Each of the 17 point defects in crystals that contain phosphorus in the table has its maximum gap near the Fermi level and defect formation energy from a calculation with r2SCAN, run in VASP.

```
crystal,crystal structure,defect,max. gap near the Fermi level (eV),defect formation energy (eV)
AlIn4P5,R3m,"P vacancy (site 3 of 5), cell of 29 atoms",0.4,2.873
Al2In5P5N2,Imm2,"H interstitial, cell of 29 atoms",0.4,1.688
B2AsP,P-4m2,"As-on-B antisite, cell of 32 atoms",0.4,4.463
In2AsP,P-4m2,"P vacancy, cell of 31 atoms",0.7,3.041
In4AsP3,P3m1,"P-on-As antisite, cell of 32 atoms",0.8,0.006
Ga2AsP,Cm,"As vacancy (site 2 of 2), cell of 31 atoms",0.9,3.846
HgP4,P2_1/c,"Hg vacancy, cell of 39 atoms",0.9,1.603
Al3GaInP5,R3m,"H interstitial, cell of 31 atoms",1.0,1.954
B2PN,R3m,"P vacancy, cell of 27 atoms",1.0,2.666
Al6PN5,Cm,"Al vacancy (site 2 of 6), cell of 35 atoms",1.0,2.023
Al4GaAsP4,Cm,"Ga interstitial, cell of 31 atoms",1.3,3.869
Ga3As2P,I-4m2,"Ga vacancy (next to 2 As and 2 P), cell of 29 atoms",1.3,4.222
Al4SbAs2P,I-4,"Sb-on-P antisite, cell of 32 atoms",1.3,1.144
Al6GaP7,Cm,"P vacancy (site 1 of 7), cell of 41 atoms",1.4,4.806
Ga3AsP2,P3m1,"As-on-P antisite (site 2 of 2), cell of 24 atoms",1.6,0.138
Al2InAs2P,P3m1,"P-on-As antisite (next to 4 Al), cell of 54 atoms",1.8,-0.134
B6PN5,R3,"B-on-P antisite, cell of 48 atoms",2.9,1.965
```

No clear connection between the maximum gap near the Fermi level and the defect formation energy appears among these crystals. Of all entries, the P vacancy in Al6GaP7 shows the highest defect formation energy and the P-on-As antisite in Al2InAs2P the lowest defect formation energy.